Each row gives the electron affinity and mean nearest-neighbour distance of one of 12 films with (11-20) faces, as calculated with r2SCAN in the unnamed code.

| crystal | crystal structure | film | electron affinity (eV) | mean nearest-neighbour distance (Å) |
|---|---|---|---|---|
| Ga2AsP(11-20) | R3m | 11.8 Å | 4.06 | 2.3659 |
| Sr2Au2AsP(11-20) | P-6m2 | 4.4 Å | 2.77 | 2.6391 |
| Ca2BrCl3(11-20) | P-6m2 | 4.7 Å | 1.63 | 2.6779 |
| GaIn2As3(11-20) | P3m1 | 10.7 Å | 4.05 | 2.5330 |
| MnNiF6(11-20) | R-3 | 12.4 Å | 8.18 | 1.8144 |
| Al4SbAsP2(11-20) | R3m | 6.1 Å | 4.98 | 2.3924 |
| MgCdS2(11-20) | P3m1 | 12.2 Å | 3.70 | 2.4384 |
| Pb5Te2Se2S(11-20) | R3m | 4.4 Å | 3.21 | 2.8363 |
| GeSn3C2(11-20) | P3m1 | 7.6 Å | 4.15 | 2.2263 |
| CsCd4P3(11-20) | R-3m | 6.5 Å | 3.67 | 2.6946 |
| Hg2SeS(11-20) | P3m1 | 8.5 Å | 4.62 | 2.5113 |
| KHgAs(11-20) | P6_3/mmc | 4.5 Å | 1.46 | 2.7493 |

On the whole, as electron affinity rises, mean nearest-neighbour distance falls, with some departures. Al4SbAsP2(11-20) goes against this: its electron affinity is larger than that of GeSn3C2(11-20) (4.98 eV against 4.15 eV), yet its mean nearest-neighbour distance is larger (2.3924 Å against 2.2263 Å). Likewise, Pb5Te2Se2S(11-20) and Ca2BrCl3(11-20) do not follow the trend. Of the two, Pb5Te2Se2S(11-20) has the larger electron affinity (3.21 eV against 1.63 eV), while its mean nearest-neighbour distance, 2.8363 Å, is larger than the 2.6779 Å of Ca2BrCl3(11-20). The largest mean nearest-neighbour distance in the table belongs to Pb5Te2Se2S(11-20) (2.8363 Å), the smallest to MnNiF6(11-20) (1.8144 Å).